## Films with (110) faces: calculated work function and density of states near the Fermi level

The following values of work function and density of states near the Fermi level for 9 films with (110) faces are calculated, not measured. The calculations used PBE as implemented in VASP.

```
crystal          crystal structure                     film  work function (eV)  DOS within 0.2 eV of the Fermi level (states/eV per atom)
V2BC(110)                   P4/mmm                    8.4 Å               4.561                                                       0.44
Nb(110)                        bcc                   18.7 Å               4.516                                                       1.42
Cu(110)                        fcc                    3.9 Å               4.426                                                       0.34
CuW(110)                    P4/mmm                   14.9 Å               4.410                                                       0.83
Ti3Mo4(110)                   C2/m                    8.5 Å               4.321                                                       1.28
TiAl(110)                        –  10 Å, Al at the surface               4.030                                                       0.91
HfTiSi2Ge2(110)               F222                   10.9 Å               3.963                                                       0.50
Zr2CN(110)                  P4/mmm                    9.3 Å               2.979                                                       0.21
Ca(110)                        fcc                    7.8 Å               2.755                                                       1.36
```

In terms of density of states near the Fermi level, Nb(110) comes top with 1.42 states/eV per atom and Zr2CN(110) bottom with 0.21 states/eV per atom. The density of states near the Fermi level and the work function do not appear to be related in any consistent way here.